### Calculated change in volume per atom and distance to the site's neighbours of bismuth-doped crystals

This table records the change in volume per atom and distance to the site's neighbours calculated for 13 bismuth-doped crystals. Quantum ESPRESSO was used with PBE throughout.

```
crystal,crystal structure,defect,change in volume (%),mean distance to neighbours (Å)
LaZnPO,P4/nmm,"Bi-doped, −2.4% biaxial strain in the (001) plane, cell of 32 atoms",2.445,2.8350
La2TiPbO6,R-3,"Bi-doped, cell of 40 atoms",4.603,2.2368
Cd2TeSe,P3m1,"Bi-doped, cell of 36 atoms",0.389,2.8802
Zr3HfO8,Pmm2,"Bi-doped, cell of 24 atoms",3.306,2.2184
KMgF3,cubic perovskite,"Bi-doped, cell of 35 atoms",8.767,2.3739
MgCd2Te2Se,P3m1,"Bi-doped, cell of 24 atoms",2.410,2.8849
SrGaSnH,P3m1,"Bi-doped, cell of 36 atoms",1.369,2.8214
NiO,R-3m,"Bi-doped, −3% biaxial strain in the (0001) plane, cell of 28 atoms",5.090,2.3249
MnPbO4,Cmmm,"Bi-doped, −1.2% biaxial strain in the (001) plane, cell of 24 atoms",3.656,2.1921
PbSe,rock salt,"Bi-doped, cell of 32 atoms",-0.275,3.0339
TiSnS4,Imma,"Bi-doped, cell of 36 atoms",2.016,2.7801
SrTiO3,P4/mmm,"Bi-doped, +1% biaxial strain in the (001) plane, cell of 30 atoms",-0.616,2.7683
Hf3TiO8,I-42m,"Bi-doped, cell of 24 atoms",3.888,2.3486
```

Crystals with a larger change in volume per atom mostly had a smaller distance to the site's neighbours. The tendency did not hold for Bi-doped MgCd2Te2Se and Bi-doped SrTiO3. Bi-doped MgCd2Te2Se had a change in volume per atom of 2.410 % and a distance to the site's neighbours of 2.8849 Å, while Bi-doped SrTiO3 had −0.616 % and 2.7683 Å, so the larger change in volume per atom came with the larger distance to the site's neighbours. The calculated change in volume per atom was largest for Bi-doped KMgF3 (8.767 %) and smallest for Bi-doped SrTiO3 (−0.616 %). Averaged over the 3 crystals that contain selenium, the change in volume per atom was 0.841 %. For the rest it was 3.452 %.